### Crystals of space group P4mm that contain oxygen: band gaps

The values in the table are not measured but calculated: band gaps for 10 crystals of space group P4mm that contain oxygen, obtained with MS2 in GPAW. The atomic positions and cell shapes come from an earlier relaxation with rev-vdW-DF2. The mean atomic mass is not a result of the calculations. It follows directly from the chemical formula.

| crystal | band gap (eV) | mean atomic mass (u) |
|---|---|---|
| HfPbO3 | 2.262 | 87 |
| PbZrO3 | 2.175 | 69 |
| ZnPbO2 | 1.573 | 76 |
| ZnSnO2 | 1.528 | 54 |
| Zn2GePbO4 | 1.251 | 59 |
| CdSnO2 | 0.620 | 66 |
| CdSn3O4 | 0.326 | 67 |
| Zn3CuGe2O6 | 0.000 | 42 |
| CuSnO2 | 0.000 | 54 |
| CuSn3O4 | 0.000 | 60 |

Of the crystals in the table, 4 contain lead. Their mean band gap is 1.815 eV, compared with 0.412 eV for all the others. Crystals with a larger band gap mostly have a higher mean atomic mass as well. Not every pair follows this. Although ZnSnO2 has a larger band gap than CdSn3O4 (1.528 eV against 0.326 eV), its mean atomic mass is lower (54 u against 67 u).